Below are calculated values of volume per atom and density of states near the Fermi level for 9 crystals that contain vanadium. The calculations used PBE+rVV10L in VASP.

```
crystal     structure  volume per atom (Å³)  DOS within 0.2 eV of the Fermi level (states/eV per atom)
VWSi     half-Heusler                  17.0                                                       0.81
ZrV2      cubic Laves                  16.4                                                       2.03
V3Si            Pm-3n                  12.9                                                       1.51
V3Mn             Cmmm                  12.5                                                       0.97
Nb2VCN2        I4/mmm                  10.4                                                       0.57
NbVC2          P4/mmm                  10.3                                                       0.53
TaVN2            Pmm2                   9.8                                                       0.09
VWN2             Pmm2                   9.5                                                       0.48
VC            WC type                   9.3                                                       0.68
```

In this table, the volume per atom tends to be larger where the density of states near the Fermi level is higher. V3Si and VWSi do not fit the tendency. The density of states near the Fermi level is 1.51 states/eV per atom for V3Si and 0.81 states/eV per atom for VWSi. The volume per atom is 12.9 Å³ for V3Si and 17.0 Å³ for VWSi, so the volume per atom of V3Si is smaller. Likewise, VC has a higher density of states near the Fermi level than NbVC2, at 0.68 states/eV per atom compared with 0.53 states/eV per atom. Its volume per atom of 9.3 Å³ is nevertheless smaller than the 10.3 Å³ of NbVC2.